For 10 crystals that contain beryllium, the band gap and volume per atom were calculated with r2SCAN using VASP 6.6.1. The results are collected in the following table. The mean atomic mass is not a product of the calculations. It is fixed by the chemical formula.

```
crystal       structure  band gap (eV)  volume per atom (Å³)  mean atomic mass (u)
TiBe12           P6/mmm           0.00                  8.73                    12
Be5Te                P3           0.23                 16.18                    29
Be2Sn      antifluorite           0.00                 16.29                    46
BeSe        zinc blende           3.12                 17.25                    44
BeS            P6_3/mmc           4.45                 18.15                    21
LuBe          CsCl type           0.00                 18.30                    92
BeCu2SnS4           I-4           0.92                 18.36                    48
BeSnSb2            P3m1           0.00                 28.36                    93
BeTe           P6_3/mmc           3.04                 28.61                    68
SrBeTe5          P4/mmm           0.00                 30.92                   105
```

Of the crystals in the table, SrBeTe5 has the largest volume per atom (30.92 Å³) and TiBe12 the smallest (8.73 Å³). A larger volume per atom generally goes together with a higher mean atomic mass in this table. BeS and Be2Sn run against this tendency. BeS has the larger volume per atom of the two (18.15 Å³ against 16.29 Å³), yet its mean atomic mass is lower (21 u against 46 u). Taking the 3 crystals that contain tellurium as a group gives a mean volume per atom of 25.24 Å³, compared with 17.92 Å³ for the rest of the table. BeS and LuBe have nearly the same volume per atom (18.15 Å³ and 18.30 Å³) but clearly different values of the mean atomic mass (21 u and 92 u).